Crystals of space group C2/m, with calculated minimum direct gaps

Calculated data: minimum direct gaps of 15 crystals of space group C2/m. Method: PBE. Program: FLEUR MaX-R8.1. Geometries were not relaxed here. They were taken from a relaxation with PBE+D3(BJ). The mean atomic mass is not a calculated result. It follows from the formula.

```
crystal  minimum direct gap (eV)  mean atomic mass (u)
GaCuBr4                      0.5                    75
LiBiBr4                      2.6                    89
HfSeS                        0.4                    97
SnSeS                        1.0                    77
LiBiCl4                      3.0                    60
WTeS                         1.1                   114
ScCuBr4                      0.4                    71
AgBiCl4                      1.7                    76
AlCuBr4                      1.3                    68
LiBiI4                       2.0                   121
ZrHfS4                       0.7                    66
CuSbCl4                      0.6                    55
BiSbS3                       0.6                    85
InCuBr4                      0.4                    83
CdHgCl4                      2.5                    76
```

No clear trend connects mean atomic mass with minimum direct gap for these crystals. For AlCuBr4 1.3 eV, GaCuBr4 0.5 eV, InCuBr4 0.4 eV, only one element differs, going down its group. Each step lowers the minimum direct gap.